## A table of density of states near the Fermi level and net spin moment per atom for crystals that contain sulfur

Calculations with PBEsol in CP2K 2026.2 supply the density of states near the Fermi level and net spin moment per atom of 10 crystals that contain sulfur, which the following table sets side by side. Before these calculations, PBE+D3(BJ) relaxes the crystal structures. The mean atomic mass is simple arithmetic on the formula, not an output of the calculations.

```
crystal    structure  DOS within 0.2 eV of the Fermi level (states/eV per atom)  net moment per atom (μB)  mean atomic mass (u)
VSeS          P6_3mc                                                        0.4                     0.256                 53.99
ReMoSeS3        P3m1                                                        0.6                     0.000                 76.22
TaVS4          P-6m2                                                        0.6                     0.129                 60.02
TiWTe2S2       P-6m2                                                        0.6                     0.000                 91.84
VSn2Se2S4       P3m1                                                        0.3                     0.115                 63.84
TiMoTeS3        P3m1                                                        0.6                     0.051                 61.27
VWS4           P-6m2                                                        0.3                     0.106                 60.50
VReSe2S2        P3m1                                                        0.9                     0.000                 76.54
TaReSe3S        P3m1                                                        0.7                     0.017                106.02
VGaSe2S2        P2/m                                                        0.5                     0.066                 57.12
```

Crystals with a higher mean atomic mass mostly have a smaller net spin moment per atom. With a mean atomic mass of 63.84 u, VSn2Se2S4 outranks VGaSe2S2 at 57.12 u. Its net spin moment per atom, however, comes out larger: 0.115 μB for VSn2Se2S4 against 0.066 μB for VGaSe2S2. Among the crystals, 3 contain rhenium. Their mean net spin moment per atom is 0.006 μB, against 0.103 μB for all the others.